# Crystals of space group P-4m2 compared by minimum optical phonon frequency and Debye temperature

Below are minimum optical phonon frequency and Debye temperature for 16 crystals of space group P-4m2. All values come from PET-OMAD-S calculations run in UPET.

```
crystal      min. optical phonon at Γ (cm⁻¹)  elastic Debye temperature (K)
Hg4Se3S                                12.88                         144.91
HgCdTe2                                16.91                         131.61
Cd3HgTe4                               20.26                         144.70
ZnCd3Te4                               34.25                         171.39
ZnHgSe2                                34.47                         196.26
NaLiHgTe2                              34.64                         158.87
In3AgAs2Se2                            37.41                         203.16
In3CuSb2Te2                            37.79                         190.16
ZnCdSe2                                54.36                         222.97
Ga4SbP2N                               55.65                         341.69
GeSn4C3                                65.12                         341.77
InB3P4                                 99.35                         588.42
TaAl2W5                               103.65                         367.18
TiAl2W5                               104.96                         374.27
GePbC2                                121.91                         409.25
GeSiC2                                279.49                         853.68
```

GeSiC2 has the highest minimum optical phonon frequency in the table (279.49 cm⁻¹), and Hg4Se3S has the lowest minimum optical phonon frequency (12.88 cm⁻¹). For most crystals, the higher the Debye temperature, the higher the minimum optical phonon frequency. The trend does not always hold. InB3P4 has a higher Debye temperature than TiAl2W5 (588.42 K against 374.27 K), yet its minimum optical phonon frequency is lower: 99.35 cm⁻¹ compared with 104.96 cm⁻¹. Splitting the table by whether the crystals contain germanium gives a mean minimum optical phonon frequency of 155.51 cm⁻¹ for those 3 and 49.74 cm⁻¹ for the others.